Calculated maximum shift of a host atom and density of states near the Fermi level for point defects in crystals that contain boron

Below are the maximum shift of a host atom and density of states near the Fermi level for 13 point defects in crystals that contain boron. All values were calculated with r2SCAN using the unnamed code.

```
crystal    crystal structure                                                              defect  max. shift of a host atom (Å)  DOS within 0.4 eV of the Fermi level (states/eV per atom)
Cr3B2                 P4/mbm                                    H interstitial, cell of 31 atoms                           0.21                                                       0.71
CrB                     Cmcm                                        Cr vacancy, cell of 23 atoms                           0.05                                                       0.58
Nb5Ge3B             P6_3/mcm                         Nb vacancy (17-fold site), cell of 35 atoms                           0.32                                                       0.44
W2B                   I4/mcm  W vacancy, −2% biaxial strain in the (001) plane, cell of 23 atoms                           0.10                                                       0.44
Ta3V3B4                 P2/m                           B vacancy (site 1 of 2), cell of 29 atoms                           0.12                                                       0.42
YScCo4B4              P4/mmm                                        Sc vacancy, cell of 39 atoms                           0.06                                                       0.39
LaRh3B2               P6/mmm                                        La vacancy, cell of 35 atoms                           0.51                                                       0.39
NbB2                  P6/mmm                                        Nb vacancy, cell of 23 atoms                           0.05                                                       0.24
LaB5C                   P4mm                                        La vacancy, cell of 55 atoms                           0.02                                                       0.18
TaB                rock salt                                        Ta vacancy, cell of 31 atoms                           0.01                                                       0.18
Lu2AlGaB8               Amm2                           B vacancy (site 1 of 5), cell of 23 atoms                           0.24                                                       0.18
YB6                    Pm-3m                                    Y interstitial, cell of 29 atoms                           1.16                                                       0.16
LuYB4C4                 P4/m                                  Y-on-Lu antisite, cell of 40 atoms                           0.02                                                       0.16
```

The maximum shift of a host atom and the density of states near the Fermi level show no clear relation in this table. For the maximum shift of a host atom, the extremes are the Y interstitial in YB6 at 1.16 Å and the Ta vacancy in TaB at 0.01 Å.